# Outward shift of the neighbours, defect formation energy and density of states near the Fermi level of point defects in crystals that contain antimony

This table gives outward shift of the neighbours, defect formation energy and density of states near the Fermi level for 10 point defects in crystals that contain antimony. The values are not measured. They were calculated with PBE, using the unnamed code.

```
crystal     crystal structure                                                             defect  mean outward shift of neighbours (Å)  defect formation energy (eV)  DOS within 0.4 eV of the Fermi level (states/eV per atom)
GaInSbP                   R3m                                 P-on-Sb antisite, cell of 28 atoms                                -0.208                         -0.61                                                        0.1
Ga2SbAs                   R3m                                As-on-Sb antisite, cell of 28 atoms                                -0.134                         -0.44                                                        0.0
Ag3Sb                    Pmmn                         Ag vacancy (site 1 of 2), cell of 31 atoms                                -0.025                          0.04                                                        0.3
Ag6SnSb                  Pmm2                         Ag vacancy (site 4 of 4), cell of 31 atoms                                -0.042                          0.31                                                        0.3
InSbTe3                   P-1  Sb-on-Te antisite (next to 3 In, 2 Sb and 1 Te), cell of 30 atoms                                -0.074                          0.41                                                        0.4
InSb                     Cmcm                        Sb vacancy (next to 6 In), cell of 23 atoms                                -0.068                          0.69                                                        0.4
PtSb2                    Pa-3                                Sb-on-Pt antisite, cell of 48 atoms                                 0.210                          1.16                                                        0.2
CrSb2                  I4/mcm                                       Sb vacancy, cell of 23 atoms                                 0.108                          1.19                                                        0.7
Ga4In2Sb5P                 Pm         Sb-on-In antisite (next to 1 P and 3 Sb), cell of 24 atoms                                 0.102                          1.25                                                        0.2
FeSb3                    Im-3                                       Sb vacancy, cell of 31 atoms                                 0.099                          2.05                                                        0.7
```

The outward shift of the neighbours is largest for the Sb-on-Pt antisite in PtSb2, at 0.210 Å, and smallest for the P-on-Sb antisite in GaInSbP, at -0.208 Å. Crystals with a larger outward shift of the neighbours mostly have a higher defect formation energy as well. This is a tendency, not a strict rule. The Sb-on-Pt antisite in PtSb2 and the Sb vacancy in FeSb3 do not follow this tendency. The Sb-on-Pt antisite in PtSb2 has the larger outward shift of the neighbours (0.210 Å against 0.099 Å), but its defect formation energy is lower (1.16 eV against 2.05 eV). The defects are neutral, and their energies are for atoms exchanged with the pure elements.